This table lists 10 crystals that contain phosphorus with their Debye temperature and volume per atom. All values were calculated with r2SCAN in GPAW.

| crystal | elastic Debye temperature (K) | volume per atom (Å³) |
|---|---|---|
| In2CdSnAs2P2 (Fmm2) | 268.1 | 26.88 |
| CdGeP2 (I-42d) | 344.0 | 22.47 |
| Cd2SnPbP4 (I-4) | 261.5 | 26.18 |
| CsZn4AsP2 (P4/mmm) | 270.9 | 22.05 |
| GaP (Pa-3) | 464.4 | 18.94 |
| Be2SiGeP4 (I-4) | 633.8 | 17.16 |
| PtP2 (Pa-3) | 502.0 | 15.67 |
| GaIn2AsP2 (Imm2) | 318.2 | 24.68 |
| Zn3Al3As2PS3 (Cm) | 405.4 | 20.81 |
| Cd2Ge2AsP3 (C2) | 322.3 | 23.12 |

Of all entries, In2CdSnAs2P2 has the largest volume per atom (26.88 Å³) and PtP2 the smallest (15.67 Å³). Sorting by Debye temperature brings out a trend: the volume per atom is mostly smaller where the Debye temperature is higher, even if not in every case. Not every pair follows this. Cd2Ge2AsP3 has a higher Debye temperature than CsZn4AsP2, 322.3 K against 270.9 K, yet its volume per atom is larger: 23.12 Å³ against 22.05 Å³. The 4 crystals that contain cadmium have a mean volume per atom of 24.66 Å³. For the others, the mean is 19.89 Å³.